Computed shear modulus, volume per atom and transverse speed of sound across crystals that contain arsenic

Calculated with r2SCAN in VASP, the shear modulus, volume per atom and transverse speed of sound of 11 crystals that contain arsenic are collected in the table below.

```
crystal              shear modulus (GPa)  volume per atom (Å³)  transverse speed of sound (km/s)
RuAsP (Pmn2_1)                    133.63                  15.7                               4.3
AlB3As4 (Amm2)                     87.44                  16.0                               4.3
Ga3As2N (Cmc2_1)                   61.20                  18.2                               3.3
AlAs (rock salt)                   43.02                  18.2                               3.0
Al2SbAs (P-3m1)                    28.46                  20.7                               2.4
Al4Cu2AsPSe4 (C222)                35.75                  21.6                               2.9
Be2SiSnSbAs3 (P1)                  48.50                  22.0                               3.2
Th2AsP (P4/mmm)                    37.49                  23.4                               1.9
AlInAsP (P3m1)                     37.81                  24.2                               3.0
Al2InSbAs2 (P3m1)                  33.45                  26.7                               2.7
In4SbAs2P (P-42m)                  26.95                  29.4                               2.2
```

As a general tendency, a higher transverse speed of sound goes with a higher shear modulus in this table. Against the tendency, Al2SbAs shows a higher transverse speed of sound than Th2AsP (2.4 km/s vs. 1.9 km/s), while its shear modulus is lower (28.46 GPa vs. 37.49 GPa).